Computed effective hole mass and mean nearest-neighbour distance for single layers that contain sulfur

The table gives the effective hole mass and mean nearest-neighbour distance calculated for 6 single layers that contain sulfur. The calculations were performed with VASP at the PBEsol level.

| crystal | hole mass (mₑ) | mean nearest-neighbour distance (Å) |
|---|---|---|
| Sn2Se3S | 0.378 | 2.65 |
| GaSbSe2S | 0.397 | 2.61 |
| Pb8Te3SeS4 | 0.268 | 2.78 |
| W2MoTe3Se2S | 0.551 | 2.54 |
| Mo4Te3Se4S | 0.729 | 2.52 |
| W2SeS3 | 0.426 | 2.42 |

The mean nearest-neighbour distance ranges from 2.42 Å for W2SeS3 to 2.78 Å for Pb8Te3SeS4. A tendency for the mean nearest-neighbour distance to be smaller in crystals whose effective hole mass is larger can be seen in the table. This tendency does not hold for W2MoTe3Se2S and W2SeS3. Although W2MoTe3Se2S has the larger effective hole mass of the two (0.551 mₑ against 0.426 mₑ), its mean nearest-neighbour distance, 2.54 Å, is larger than that of W2SeS3, 2.42 Å.